The surface energy and mean nearest-neighbour distance of 9 films with (11-20) faces are given in the table. All of them were obtained from calculations with SevenNet-l3i5+D3(BJ) in SevenNet.

```json
[
  {"crystal": "MgZnO2(11-20)", "crystal structure": "R-3m", "film": "7.5 Å", "surface energy (J/m²)": 2.14, "mean nearest-neighbour distance (Å)": 2.0506},
  {"crystal": "CdS(11-20)", "crystal structure": "wurtzite", "film": "10.5 Å", "surface energy (J/m²)": 0.51, "mean nearest-neighbour distance (Å)": 2.5063},
  {"crystal": "LiTaO3(11-20)", "crystal structure": "R3c", "film": "10.3 Å", "surface energy (J/m²)": 1.51, "mean nearest-neighbour distance (Å)": 1.9073},
  {"crystal": "Ba2PCl(11-20)", "crystal structure": "R-3m", "film": "9.2 Å", "surface energy (J/m²)": 0.63, "mean nearest-neighbour distance (Å)": 3.0840},
  {"crystal": "KBiS2(11-20)", "crystal structure": "R-3m", "film": "10.2 Å", "surface energy (J/m²)": 0.59, "mean nearest-neighbour distance (Å)": 2.8083},
  {"crystal": "RbSbF6(11-20)", "crystal structure": "R-3", "film": "3.9 Å", "surface energy (J/m²)": 0.20, "mean nearest-neighbour distance (Å)": 2.0242},
  {"crystal": "KSrCO3F(11-20)", "crystal structure": "P-6m2", "film": "13.1 Å", "surface energy (J/m²)": 0.56, "mean nearest-neighbour distance (Å)": 1.8319},
  {"crystal": "AlInCdO4(11-20)", "crystal structure": "R3m", "film": "8.4 Å", "surface energy (J/m²)": 1.09, "mean nearest-neighbour distance (Å)": 1.9803},
  {"crystal": "ScAlO3(11-20)", "crystal structure": "R3m", "film": "11.2 Å", "surface energy (J/m²)": 1.64, "mean nearest-neighbour distance (Å)": 1.8783}
]
```

Ba2PCl(11-20) has the largest mean nearest-neighbour distance in the table, at 3.0840 Å. The smallest mean nearest-neighbour distance belongs to KSrCO3F(11-20), at 1.8319 Å. The mean nearest-neighbour distance does not follow the surface energy in any obvious way in this set.